## Volume per atom and density of crystals that contain arsenic

Listed: volume per atom and density of 18 crystals that contain arsenic, computed with GFN1-xTB in tblite. The mean atomic mass column is fixed by composition and is not a result of the calculations.

| crystal | structure | volume per atom (Å³) | density (g/cm³) | mean atomic mass (u) |
|---|---|---|---|---|
| Al6SbAs5 | P3m1 | 22.258 | 4.1 | 55 |
| GaB3As4 | P-43m | 15.673 | 5.3 | 50 |
| AlGa3InAsP4 | Cm | 22.824 | 4.0 | 55 |
| GaInAsP | Cm | 24.371 | 4.9 | 73 |
| Al3InAs2P2 | Fmm2 | 22.477 | 3.8 | 51 |
| AlB5As6 | Amm2 | 18.144 | 4.0 | 44 |
| AlIn3As3P | R3m | 25.431 | 5.1 | 78 |
| AlGa3SbAs3 | P3m1 | 24.534 | 4.9 | 73 |
| AlInAs2 | R3m | 24.161 | 5.0 | 73 |
| GaIn4As2P3 | Cm | 26.008 | 4.9 | 77 |
| AlGa2As3 | P6_3mc | 23.201 | 4.7 | 65 |
| Ga4SbAs3 | P3m1 | 25.299 | 5.1 | 78 |
| Ga4InAs5 | I-4m2 | 24.243 | 5.3 | 77 |
| B2AsN | Pmn2_1 | 9.502 | 4.8 | 28 |
| Ga5As4P | R3m | 23.682 | 4.8 | 68 |
| In5SbAs4 | Cm | 29.306 | 5.6 | 100 |
| GaAlAs2 | P1 | 22.797 | 4.5 | 62 |
| Ga4SbAs2P3 | R3m | 24.040 | 4.4 | 64 |

A tendency is seen: as the volume per atom rises, the mean atomic mass mostly rises with it. Compare AlGa3SbAs3 (volume per atom 24.534 Å³, mean atomic mass 73 u) with Ga4InAs5 (volume per atom 24.243 Å³, mean atomic mass 77 u). AlGa3SbAs3 has the larger volume per atom, yet the lower mean atomic mass. In5SbAs4 has the largest volume per atom in the table, at 29.306 Å³. B2AsN has the smallest, at 9.502 Å³. A mean volume per atom of 14.440 Å³ is found for the 3 crystals that contain boron, against 24.309 Å³ for the rest.